For 8 point defects in crystals that contain oxygen I calculated the maximum shift of a host atom and maximum gap near the Fermi level with PBE, using VASP, and collected the results in the table below.

| crystal | crystal structure | defect | max. shift of a host atom (Å) | max. gap near the Fermi level (eV) |
|---|---|---|---|---|
| CuAgO | Cmme | Ag vacancy, cell of 23 atoms | 0.100 | 0.45 |
| Mg3Zn2CdO6 | P3m1 | Mg vacancy (site 3 of 3), cell of 35 atoms | 0.332 | 1.15 |
| TaNbO5 | Pm | Nb-on-Ta antisite, cell of 28 atoms | 0.038 | 1.78 |
| BaTiO3 | P4mm | Ba interstitial, cell of 31 atoms | 1.224 | 2.06 |
| Zr2HfTiO8 | Cmm2 | O vacancy (site 4 of 4), cell of 23 atoms | 0.194 | 2.23 |
| MgO | I4/mmm | O vacancy, −1.2% biaxial strain in the (001) plane, cell of 31 atoms | 0.021 | 3.13 |
| Al4SiO8 | C2/m | O vacancy (next to 4 Al), cell of 25 atoms | 0.264 | 3.39 |
| LaYAl2O6 | R32 | Y-on-La antisite, cell of 40 atoms | 0.105 | 4.66 |

For these crystals, knowing the maximum gap near the Fermi level doesn't tell you much about the maximum shift of a host atom.